Maximum zone-centre phonon frequency without LO shift, elastic constant C33, volume per atom and density of states near the Fermi level of crystals of space group P-6m2

The table lists maximum zone-centre phonon frequency without LO shift, elastic constant C33, volume per atom and density of states near the Fermi level for 11 crystals of space group P-6m2. All values were calculated at the LDA level with SIESTA 5.4.2.

| crystal | max. phonon at Γ, no LO shift (cm⁻¹) | C33 (GPa) | volume per atom (Å³) | DOS within 0.2 eV of the Fermi level (states/eV per atom) |
|---|---|---|---|---|
| PtMoTe4 | 269.65 | 58.68 | 24.5 | 0.4 |
| WSnSe4 | 276.63 | 51.22 | 22.1 | 0.3 |
| Sc3Hf | 204.63 | 127.89 | 21.8 | 1.7 |
| Au3Sn | 154.21 | 179.87 | 18.3 | 0.3 |
| TaWS4 | 424.09 | 79.79 | 17.6 | 0.4 |
| TaMoS4 | 451.26 | 76.85 | 17.6 | 0.4 |
| CdAgN | 620.66 | 291.10 | 17.3 | 0.1 |
| WPCl | 350.97 | 75.21 | 16.4 | 0.6 |
| TiWSi2 | 432.05 | 361.86 | 14.3 | 0.4 |
| ZnSiN2 | 754.75 | 179.77 | 11.1 | 0.3 |
| TaCo6W | 319.87 | 600.32 | 11.1 | 0.9 |

Volume per atom and elastic constant C33 tend to move in opposite directions across the table. Au3Sn and WPCl do not follow this tendency. The volume per atom of Au3Sn is larger (18.3 Å³ vs. 16.4 Å³), yet its elastic constant C33 is higher than that of WPCl (179.87 GPa vs. 75.21 GPa). Likewise, Sc3Hf (volume per atom 21.8 Å³, elastic constant C33 127.89 GPa) and TaMoS4 (volume per atom 17.6 Å³, elastic constant C33 76.85 GPa) do not follow the tendency: Sc3Hf has the larger volume per atom, but its elastic constant C33 is higher.